Calculated maximum atomic spin moment and maximum gap near the Fermi level for point defects in crystals that contain hafnium

This table contains calculated values of the maximum atomic spin moment and maximum gap near the Fermi level for 11 point defects in crystals that contain hafnium. The calculations were made with HSE06 in VASP. Prior to these calculations, the structures had been relaxed with PBE.

```
crystal    crystal structure                                                                 defect  max. spin moment of an atom (μB)  max. gap near the Fermi level (eV)
HfS2                       –                                       I-doped, sheet, cell of 36 atoms                               0.1                                1.78
HfO2                P4_2/nmc    Y-doped, +0.75% biaxial strain in the (001) plane, cell of 24 atoms                               0.1                                6.03
Hf3GeO8                P-43m                                       F interstitial, cell of 25 atoms                               0.1                                5.37
HfSiC2                   R3m  Nb-doped, +2.25% biaxial strain in the (0001) plane, cell of 28 atoms                               0.2                                1.75
HfGeO4                I4_1/a                                             Sb-doped, cell of 24 atoms                               0.3                                2.59
Hf5SiN8                F-43m                             Hf vacancy (4-fold site), cell of 27 atoms                               0.4                                0.67
HfSeS                      –             Hf vacancy (next to 4 S and 2 Se), sheet, cell of 35 atoms                               0.4                                1.12
HfSi3O8                   P2                             Si vacancy (site 3 of 3), cell of 23 atoms                               0.6                                4.28
ZrHf3O8                I-42m                                      Li interstitial, cell of 25 atoms                               0.7                                4.54
Zr2HfSiO8               Cmm2                             Zr vacancy (site 2 of 2), cell of 23 atoms                               0.7                                2.06
HfTiPb2O6               Pmm2                                                               8.33% Cl                               0.9                                1.79
```

Among the crystals listed, the maximum gap near the Fermi level is largest for Y-doped HfO2 at 6.03 eV and smallest for the Hf vacancy in Hf5SiN8 at 0.67 eV. No systematic connection between the maximum atomic spin moment and the maximum gap near the Fermi level can be made out from the values listed.